Calculations with r2SCAN in the unnamed code give the ionisation energy, band gap and mean nearest-neighbour distance of the 8 films with (11-20) faces listed below.

```
crystal,crystal structure,film,ionisation energy (eV),band gap (eV),mean nearest-neighbour distance (Å)
CuScO2(11-20),R-3m,8.0 Å,4.150,2.473,1.8746
MgZnO2(11-20),P3m1,8.2 Å,5.832,2.639,1.9202
GaInS3(11-20),R3c,6.4 Å,6.503,1.606,2.3175
MnZn4Se5(11-20),R3m,6.1 Å,5.486,1.505,2.4125
MgCdS2(11-20),P3m1,8.1 Å,6.594,2.999,2.4215
GaInAs2(11-20),R3m,6.2 Å,5.201,0.633,2.4893
Al4GaSb5(11-20),R3m,8.7 Å,5.046,0.999,2.6528
PbTe(11-20),NiAs type,11.2 Å,4.455,0.177,3.1609
```

Of all entries, PbTe(11-20) shows the largest mean nearest-neighbour distance and CuScO2(11-20) the smallest mean nearest-neighbour distance. In general, the mean nearest-neighbour distance is smaller where the band gap is larger, though not in every case. Compare MgCdS2(11-20) with CuScO2(11-20): a larger band gap for MgCdS2(11-20) (2.999 eV against 2.473 eV) comes with a larger mean nearest-neighbour distance (2.4215 Å against 1.8746 Å).